## Crystals of three elements: formation energy, density and mean nearest-neighbour distance

We calculated the formation energy, density and mean nearest-neighbour distance of 10 crystals of three elements with PET-OMat-S, using UPET 0.3.1. The results are listed below. No calculation is needed for the mean atomic mass, since the formula determines it.

| crystal | formation energy (eV/atom) | mean atomic mass (u) | density (g/cm³) | mean nearest-neighbour distance (Å) |
|---|---|---|---|---|
| ZrHf4N5 (R-3m) | -1.813 | 87.5 | 12.365 | 2.259 |
| TiTaN2 (P4/mmm) | -1.376 | 64.2 | 10.394 | 2.166 |
| HfTiS4 (Pc) | -1.254 | 59.1 | 5.239 | 2.450 |
| HfNb3N4 (Imm2) | -1.246 | 64.2 | 9.599 | 2.224 |
| YTi2N (P6_3/mmc) | -0.782 | 49.7 | 4.933 | 2.367 |
| AlCuPt (Imm2) | -0.604 | 95.2 | 11.454 | 2.620 |
| PdPt2Si (P2_1/m) | -0.423 | 131.2 | 13.234 | 2.484 |
| ZrNb3Si4 (Pmmm) | -0.368 | 60.3 | 6.050 | 2.624 |
| Si10GeSn (Cm) | 0.054 | 39.3 | 3.006 | 2.392 |
| SiSn4Pb3 (Cm) | 0.204 | 140.6 | 6.315 | 2.812 |

Of all entries, SiSn4Pb3 has the highest formation energy (0.204 eV/atom) and ZrHf4N5 the lowest formation energy (-1.813 eV/atom). There is a tendency for the formation energy to be higher when the mean nearest-neighbour distance is larger. AlCuPt and Si10GeSn run counter to this tendency. The mean nearest-neighbour distance of AlCuPt (2.620 Å) exceeds that of Si10GeSn (2.392 Å), whereas the formation energy of AlCuPt (-0.604 eV/atom) is lower than that of Si10GeSn (0.054 eV/atom). For the 4 entries that contain silicon, the mean formation energy comes to -0.133 eV/atom. The other entries average -1.179 eV/atom.